The following table gives formation energy and density for each of 18 crystals that contain tin, as calculated at the PBE level in VASP 6.6.1.

```
crystal        structure  formation energy (eV/atom)  density (g/cm³)
Au4SnPbP4           Amm2                     −0.1612              9.6
MgRh2Sn          Heusler                     −0.6203              9.1
CdAuSn2            P-3m1                     −0.0940              8.7
Cu5Sn3             P-6m2                      0.1265              8.0
CoNiPd2Si2Sn2         Pm                     −0.2835              7.9
GeSnPbC            P-4m2                      0.7787              7.0
Sr2SnPbO6          Fm-3m                     −1.8802              6.7
LiGaSn2O6             R3                     −1.7125              6.0
Sn2TeS              R-3m                     −0.3330              5.8
ZrHfSn2Se8          C2/m                     −0.7852              5.7
Ga4SnO8             C2/m                     −1.7958              5.6
Mg3Sn2PbSe6         C2/m                     −0.8128              5.5
Cu4SnAs10            R3m                      0.0371              5.4
SnC7                  R3                      1.4239              5.3
Si5Ge6Sn            P3m1                      0.0611              4.2
Si5Sn2C               Cm                      0.3775              3.9
Ag2SnCl6          P4/mnc                     −0.7202              3.4
Mg6AlSn            P-6m2                     −0.0519              2.8
```

For these crystals, knowing the formation energy says little about the density. The highest formation energy in the table belongs to SnC7, at 1.4239 eV/atom, and the lowest to Sr2SnPbO6, at −1.8802 eV/atom.